The defect formation energy and gap between filled and empty levels given here for 12 selenium vacancies are calculated values, obtained with PBE+D3(BJ) in VASP 6.6.1.

| crystal | crystal structure | defect | defect formation energy (eV) | gap between filled and empty levels (eV) |
|---|---|---|---|---|
| Hf2Se3S | P3m1 | Se vacancy (site 6 of 6), cell of 35 atoms | 3.65 | 0.000 |
| Mo2TeSe3 | Pmm2 | Se vacancy (site 3 of 3), cell of 23 atoms | 3.35 | 0.079 |
| Mo4Se7S | Pm | Se vacancy (site 2 of 7), cell of 23 atoms | 3.07 | 0.288 |
| Ga8Te2Se5S | Pm | Se vacancy (site 2 of 5), cell of 31 atoms | 3.04 | 0.209 |
| W3MoSe4S4 | Cm | Se vacancy (site 4 of 4), cell of 23 atoms | 2.94 | 0.384 |
| WMo3Se4S4 | P3m1 | Se vacancy (site 3 of 4), cell of 35 atoms | 2.88 | 0.360 |
| Ga8Se5S3 | Cm | Se vacancy (site 1 of 5), cell of 31 atoms | 2.87 | 0.342 |
| Ga2SeS | P-6m2 | Se vacancy, cell of 31 atoms | 2.68 | 0.447 |
| Sb2Te2Se | P1 | Se vacancy (6-fold site), cell of 29 atoms | 1.93 | 0.057 |
| SiSe2 | Ibam | Se vacancy, cell of 47 atoms | 1.52 | 1.499 |
| HfSnSe3S | P3m1 | Se vacancy (site 2 of 3), cell of 23 atoms | 1.46 | 0.346 |
| GeSn2Se6 | C2/m | Se vacancy (next to 1 Ge and 2 Sn), cell of 26 atoms | 0.99 | 0.000 |

No clear relation between the defect formation energy and the gap between filled and empty levels is apparent in this table.